We consider 9 films that contain phosphorus. Their band gap, ionisation energy and surface energy were calculated at the LDA level with CP2K and are listed in the table.

```
crystal        crystal structure    film  band gap (eV)  ionisation energy (eV)  surface energy (J/m²)
Al3AsP2(100)              Pmn2_1   5.9 Å          0.278                   5.558                  1.100
In3As2P(100)                  C2  18.9 Å          0.497                   5.026                  0.705
BP(110)              zinc blende   6.4 Å          0.498                   5.872                  2.391
GaAlP2(100)                P-4m2   9.6 Å          0.830                   5.609                  1.067
GaP(110)             zinc blende   7.7 Å          1.074                   5.457                  1.001
Al2PN(11-20)                P3m1   8.6 Å          1.132                   5.124                  0.503
AlIn2P3(010)                  Cc  10.5 Å          1.446                   5.487                  0.779
Ga2AsP(11-20)                R3m   3.9 Å          1.611                   5.470                  0.718
AlP(10-10)              wurtzite  13.4 Å          1.659                   5.795                  0.981
```

In general, the surface energy is higher where the ionisation energy is higher, with some exceptions. AlIn2P3(010) runs against this trend. Its ionisation energy is higher than that of GaP(110) (5.487 eV against 5.457 eV), yet its surface energy is lower (0.779 J/m² against 1.001 J/m²). Of all entries, BP(110) shows the highest ionisation energy and In3As2P(100) the lowest, at 5.872 eV and 5.026 eV respectively.